Computed maximum gap near the Fermi level and maximum atomic spin moment for point defects in crystals that contain carbon

The table lists 8 point defects in crystals that contain carbon with their maximum gap near the Fermi level and maximum atomic spin moment. All values were calculated with r2SCAN+D3(BJ)-ATM in the unnamed code.

| crystal | crystal structure | defect | max. gap near the Fermi level (eV) | max. spin moment of an atom (μB) |
|---|---|---|---|---|
| HC2N3 | Cmc2_1 | H vacancy, cell of 47 atoms | 3.564 | 0.5 |
| CuBC4N4 | P-43m | Se-doped, cell of 40 atoms | 1.507 | 0.4 |
| CsCuC2 | P4_2/mmc | P-doped, cell of 32 atoms | 1.181 | 0.3 |
| LaCO | C2/m | P-doped, cell of 24 atoms | 1.552 | 0.2 |
| CN | Pnnm | Ga-doped, cell of 64 atoms | 2.920 | 0.2 |
| AgCNO | Cmcm | N vacancy, cell of 31 atoms | 1.779 | 0.1 |
| CsCSN | Pnma | 25% Sb | 2.329 | 0.1 |
| SiC | zinc blende | In-doped, cell of 54 atoms | 1.346 | 0.1 |

The data give no clear trend between the maximum gap near the Fermi level and the maximum atomic spin moment.